For 15 point defects in crystals that contain lithium, the table gives the maximum shift of a host atom and density of states near the Fermi level as calculated with PBEsol in GPAW.

| crystal | crystal structure | defect | max. shift of a host atom (Å) | DOS within 0.4 eV of the Fermi level (states/eV per atom) |
|---|---|---|---|---|
| LiBTeS | Pmm2 | Li vacancy, cell of 31 atoms | 0.369 | 0.2 |
| Li3Ga2 | R-3m | C interstitial, cell of 36 atoms | 0.468 | 0.2 |
| Li3GaIn | R3m | Li-on-In antisite, cell of 35 atoms | 0.114 | 0.2 |
| Na2Li4InSb | R-3m | Sb-on-Li antisite (next to 3 In, 6 Li, 4 Na and 1 Sb), cell of 32 atoms | 0.448 | 0.3 |
| LiGaAg2 | Heusler | Li-on-Ga antisite, cell of 32 atoms | 0.011 | 0.3 |
| Li2AgSn | Heusler | Ag-on-Sn antisite, cell of 32 atoms | 0.061 | 0.3 |
| Li2CdGe | Heusler | Li vacancy, cell of 31 atoms | 0.376 | 0.3 |
| Li3Au | Fm-3m | Au-on-Li antisite (next to 4 Au and 4 Li), cell of 32 atoms | 0.093 | 0.3 |
| LiGa2Ir | Heusler | Ga-on-Ir antisite, cell of 32 atoms | 0.077 | 0.3 |
| Li3Ag | Fm-3m | H interstitial, cell of 33 atoms | 0.310 | 0.3 |
| Li2GaRh | F-43m | Rh vacancy, cell of 31 atoms | 0.211 | 0.3 |
| LiTa2S4 | – | S vacancy (6-fold site), sheet, cell of 27 atoms | 0.149 | 0.4 |
| LiPd2Sn | Heusler | Sn-on-Li antisite, cell of 32 atoms | 0.096 | 0.4 |
| Li | R-3m | Li interstitial, cell of 49 atoms | 1.202 | 0.4 |
| LiPd2Ge | Heusler | Ge vacancy, cell of 31 atoms | 0.042 | 0.5 |

The maximum shift of a host atom does not follow the density of states near the Fermi level in any clear way across these crystals. The maximum shift of a host atom ranges from 0.011 Å for the Li-on-Ga antisite in LiGaAg2 to 1.202 Å for the Li interstitial in Li.